## Computed defect formation energy, outward shift of the neighbours and maximum shift of a host atom of phosphorus vacancies

Here you will find calculated values of the defect formation energy, outward shift of the neighbours and maximum shift of a host atom for 7 phosphorus vacancies. The calculations were done with PET-OMAD-S in UPET 0.3.1.

```
crystal	crystal structure	defect	defect formation energy (eV)	mean outward shift of neighbours (Å)	max. shift of a host atom (Å)
Mg2Ni3P	R-3m	P vacancy, cell of 23 atoms	3.13	0.046	0.09
Al2In2As3P	Fmm2	P vacancy, cell of 39 atoms	2.65	-0.032	0.51
InP	I-4m2	P vacancy, +2% biaxial strain in the (001) plane, cell of 31 atoms	1.98	-0.188	0.19
Ga3In4AsP6	Cm	P vacancy (site 2 of 6), cell of 27 atoms	2.46	-0.157	0.41
AlGa3P2N2	P3m1	P vacancy (next to 3 Al and 1 Ga), +2.4% biaxial strain in the (0001) plane, cell of 31 atoms	2.23	-0.106	0.21
TiP	rock salt	P vacancy, cell of 31 atoms	2.57	0.101	0.10
TaNbP2	Cm	P vacancy (site 2 of 6), cell of 35 atoms	4.33	-0.003	0.05
```

As a general tendency, the outward shift of the neighbours is larger where the defect formation energy is higher. Compare the P vacancy in TaNbP2 with the P vacancy in TiP. Although the P vacancy in TaNbP2 has the higher defect formation energy (4.33 eV, against 2.57 eV for the P vacancy in TiP), its outward shift of the neighbours of −0.003 Å is smaller than the 0.101 Å of the P vacancy in TiP. The 3 crystals that contain indium have a mean outward shift of the neighbours of −0.126 Å, and the others one of 0.010 Å. The largest outward shift of the neighbours in the table belongs to the P vacancy in TiP, at 0.101 Å. The smallest belongs to the P vacancy in InP, at −0.188 Å. Defect energies are given for neutral defects, with atoms exchanged with the pure elements.